### Poisson's ratio, Debye temperature and elastic constant C44 calculated for crystals that contain gallium

The following table gives Poisson's ratio, Debye temperature and elastic constant C44 for 16 crystals that contain gallium. The values were obtained with PET-OMAD-S, as implemented in UPET.

| crystal | structure | Poisson's ratio | elastic Debye temperature (K) | C44 (GPa) |
|---|---|---|---|---|
| LiGa3 | Cu3Au type | 0.3830 | 228.6 | 13.98 |
| LiGaTe2 | I-42d | 0.3183 | 169.2 | 16.68 |
| NaGaS2 | I-42d | 0.3224 | 259.2 | 20.43 |
| GaInCdTe4 | I-4 | 0.2442 | 174.1 | 21.51 |
| BaAlGa | P-6m2 | 0.2373 | 239.2 | 21.66 |
| Sc3GaGe | Pm-3m | 0.2448 | 369.1 | 21.93 |
| GaIn4As5 | R3m | 0.2921 | 239.0 | 22.46 |
| AlGa7Sb2As6 | R3 | 0.2587 | 281.8 | 32.06 |
| TaGaC2 | P6_3mc | 0.3391 | 372.0 | 42.80 |
| GaAuTe2 | R-3m | 0.3329 | 205.4 | 45.94 |
| GaPd | CsCl type | 0.3973 | 245.6 | 50.73 |
| YSc2Ga2N5 | R3m | 0.3198 | 552.4 | 70.53 |
| YScGaN3 | P3m1 | 0.3296 | 515.8 | 71.79 |
| V2Ga | I4/mmm | 0.3219 | 421.5 | 80.95 |
| AlGa5N6 | P3m1 | 0.2646 | 633.0 | 88.95 |
| Ti6Ga2B | P-62m | 0.2620 | 484.7 | 89.93 |

Among these crystals, the Poisson's ratio is highest for GaPd, at 0.3973, and lowest for BaAlGa, at 0.2373. The Poisson's ratio does not follow the elastic constant C44 in any clear way here. The 3 crystals that contain aluminium have a mean Poisson's ratio of 0.2535. For the others, the mean is 0.3160.